Table of formation energy, density and mean nearest-neighbour distance for crystals that contain silicon

The table holds calculated formation energy, density and mean nearest-neighbour distance. It covers 17 crystals that contain silicon. The calculations used LDA in CP2K 2026.2. The mean atomic mass is taken directly from the formula.

```
crystal       structure  mean atomic mass (u)  formation energy (eV/atom)  density (g/cm³)  mean nearest-neighbour distance (Å)
CdSiSb2             R3m                    96                        0.21              5.3                               2.6039
Si2Ge4SnPb          I-4                    84                        0.09              5.8                               2.4411
Si3GeSn2           Imm2                    66                        0.11              4.6                               2.4481
ZrSiGe             F222                    64                       −0.61              6.4                               2.6650
Ni2AgSi         Heusler                    63                       −0.12              8.8                               2.4906
Si4Ge5Sn            I-4                    59                        0.04              4.5                               2.3940
SiGe               Iba2                    50                        0.15              4.5                               2.3581
MgCu2SiSe2S2       Fmm2                    50                       −0.66              4.3                               2.2467
Si6GeSn2PbC6         Pm                    47                        0.42              5.5                               1.9567
MgCdSi2P4           I-4                    40                       −0.31              3.2                               2.3081
Ni3Si5P            P3m1                    39                       −0.33              5.0                               2.3069
CoNiSi4          P4/nmm                    38                       −0.48              5.2                               2.2722
TiSi               Pnma                    38                       −0.84              4.5                               2.4459
ZrSiO4               P2                    31                       −3.20              3.1                               1.7004
Si11C              P3m1                    27                        0.17              2.5                               2.2153
SiC                Iba2                    20                        0.43              3.4                               1.7297
SiCO4             F-43m                    17                       −1.87              2.2                               1.3976
```

The mean atomic mass and the mean nearest-neighbour distance tend to rise together. A higher mean atomic mass usually comes with a larger mean nearest-neighbour distance. An exception: MgCu2SiSe2S2 has a higher mean atomic mass than TiSi (50 u against 38 u). Its mean nearest-neighbour distance is smaller all the same (2.2467 Å against 2.4459 Å). The largest mean nearest-neighbour distance belongs to ZrSiGe, at 2.6650 Å. The smallest mean nearest-neighbour distance belongs to SiCO4, at 1.3976 Å.